### Table of minimum direct gap, electron affinity and ionisation energy for films with (110) faces

Below you find the minimum direct gap, electron affinity and ionisation energy of 11 films with (110) faces. None of these values were measured. They were calculated with rSCAN in VASP 6.6.1. All structures had been relaxed in advance. That relaxation used PBE, a different method.

\begin{tabular}{lrrrrr}
\hline
crystal & crystal structure & film & minimum direct gap (eV) & electron affinity (eV) & ionisation energy (eV) \\
\hline
AlAs(110) & – & 10 Å, As at the surface & 1.587 & 4.550 & 5.659 \\
LiBO2(110) & I-42d & 7.4 Å & 6.453 & 0.693 & 6.899 \\
AlSb(110) & zinc blende & 6.6 Å & 0.638 & 4.975 & 5.169 \\
CdS(110) & zinc blende & 12.6 Å & 1.858 & 4.474 & 6.332 \\
C(110) & diamond & 16.4 Å, H-capped & 2.373 & 0.700 & 3.073 \\
PbS(110) & rock salt & 12.7 Å & 1.448 & 3.401 & 4.825 \\
MgTe(110) & zinc blende & 20.7 Å & 2.956 & 3.215 & 6.171 \\
CsI(110) & CsCl type & 16.5 Å & 3.944 & 1.286 & 5.230 \\
Al5As3P2(110) & – & 10 Å, P at the surface & 1.538 & 4.603 & 5.726 \\
BeSiN2(110) & I-42d & 10.1 Å & 3.106 & 3.538 & 6.435 \\
PbSe(110) & rock salt & 8.8 Å & 1.455 & 3.554 & 4.950 \\
\hline
\end{tabular}

Now compare the minimum direct gap with the electron affinity. Crystals with a larger minimum direct gap mostly have a smaller electron affinity. This is a tendency, not a strict rule. The trend has exceptions, and AlAs(110) and PbS(110) are one example. AlAs(110) has a larger minimum direct gap than PbS(110) (1.587 eV versus 1.448 eV). Still, the electron affinity of AlAs(110) is larger (4.550 eV versus 3.401 eV). The electron affinity is largest for AlSb(110). Its value is 4.975 eV. The electron affinity is smallest for LiBO2(110). Its value is 0.693 eV.